The volume per atom, formation energy and transverse speed of sound below are computed values. We got them with PET-OMat-S in UPET 0.3.1, for 9 crystals of three elements.

| crystal | structure | volume per atom (Å³) | formation energy (eV/atom) | transverse speed of sound (km/s) |
|---|---|---|---|---|
| KCuH3 | cubic perovskite | 10.33 | 0.0273 | 3.5 |
| Y5Al3N8 | C2/m | 12.96 | −1.3494 | 3.9 |
| Al8Co3Ni | Pm-3m | 15.14 | −0.3374 | 3.3 |
| In5As4N | I-4m2 | 26.35 | −0.0757 | 2.2 |
| MnCoNi2 | C2/m | 11.33 | 0.0132 | 2.9 |
| MnZn2Te3 | Imm2 | 30.23 | −0.3586 | 1.8 |
| Ti2VSi3 | Amm2 | 14.07 | −0.4940 | 4.0 |
| ScAlP2 | P3m1 | 23.51 | −0.7404 | 2.5 |
| TiNb2N3 | I4/mmm | 10.63 | −1.2094 | 3.9 |

For the transverse speed of sound, the two ends are Ti2VSi3 at 4.0 km/s and MnZn2Te3 at 1.8 km/s. Put the volume per atom next to the transverse speed of sound. Mostly, when one goes up, the other goes down. Here's an exception. The volume per atom of Ti2VSi3, 14.07 Å³, is larger than the 10.33 Å³ of KCuH3. Even so, the transverse speed of sound of Ti2VSi3 is higher: 4.0 km/s, where KCuH3 has 3.5 km/s.